**Calculated substitution energy, change in volume per atom and distance to the site's neighbours for nitrogen-doped crystals**

We calculated the substitution energy, change in volume per atom and distance to the site's neighbours of 12 nitrogen-doped crystals with LDA in VASP, and the table collects the results.

\begin{tabular}{lrrrrr}
\hline
crystal & crystal structure & defect & substitution energy (eV) & change in volume (\%) & mean distance to neighbours (Å) \\
\hline
Al2CS & R3m & N-doped, −2\% biaxial strain in the (0001) plane, cell of 28 atoms & -2.53 & -0.56 & 1.96 \\
TiSi3C4 & P3m1 & N-doped, cell of 32 atoms & -2.08 & -0.51 & 1.94 \\
HfSiC2 & R3m & N-doped, cell of 28 atoms & -1.90 & -0.73 & 2.02 \\
SiC & R3m & N-doped, cell of 40 atoms & -0.84 & -0.50 & 1.91 \\
Si5SnC6 & P3m1 & N-doped, cell of 48 atoms & -0.75 & -0.34 & 1.94 \\
Si4SnC5 & R3m & N-doped, cell of 40 atoms & -0.41 & -0.15 & 1.93 \\
MgZn4CdO6 & P3m1 & N-doped, cell of 36 atoms & 4.87 & 0.00 & 1.94 \\
Na2SiO3 & Cmc2\_1 & N-doped, cell of 36 atoms & 5.22 & 0.88 & 1.71 \\
Ba2SrSn3O9 & P-3m1 & N-doped, cell of 30 atoms & 5.25 & 0.68 & 2.07 \\
Ag2F & CdI2 type & N-doped, cell of 27 atoms & 5.36 & -0.30 & 2.27 \\
ZrHfTi2O8 & Cmm2 & N-doped, cell of 24 atoms & 5.62 & 0.85 & 2.04 \\
MgSiO3 & C2/m & N-doped, cell of 30 atoms & 5.93 & 1.12 & 1.69 \\
\hline
\end{tabular}

Crystals with a higher substitution energy mostly have a larger change in volume per atom as well. N-doped Ag2F and N-doped MgZn4CdO6 go against this tendency: N-doped Ag2F has the higher substitution energy (5.36 eV against 4.87 eV), yet its change in volume per atom, -0.30 %, is smaller than that of N-doped MgZn4CdO6, 0.00 %.